The calculations used r2SCAN+D3(BJ) as implemented in GPAW. They were carried out for 6 crystals that contain antimony. The table gives the resulting band gap and effective electron mass. The crystal structures had been relaxed with PBE before these calculations. The mean atomic mass depends only on the formula. It is not an output of the calculations.

| crystal | structure | mean atomic mass (u) | band gap (eV) | electron mass (mₑ) |
|---|---|---|---|---|
| Al4GaInSb6 | P3m1 | 85 | 0.493 | 0.07 |
| GaAlSb2 | P3m1 | 85 | 0.642 | 0.07 |
| Al2In2SbAs2P | Pm | 73 | 0.731 | 0.08 |
| Al3SbAs2 | P3m1 | 59 | 0.986 | 0.13 |
| Na6SbPS8 | P-4 | 34 | 2.172 | 0.65 |
| Na3SbS4 | P-42_1c | 40 | 2.299 | 0.91 |

Sorted by band gap, the table starts with Al4GaInSb6 at 0.493 eV. It ends with Na3SbS4 at 2.299 eV. Crystals with a larger band gap mostly have a larger effective electron mass as well.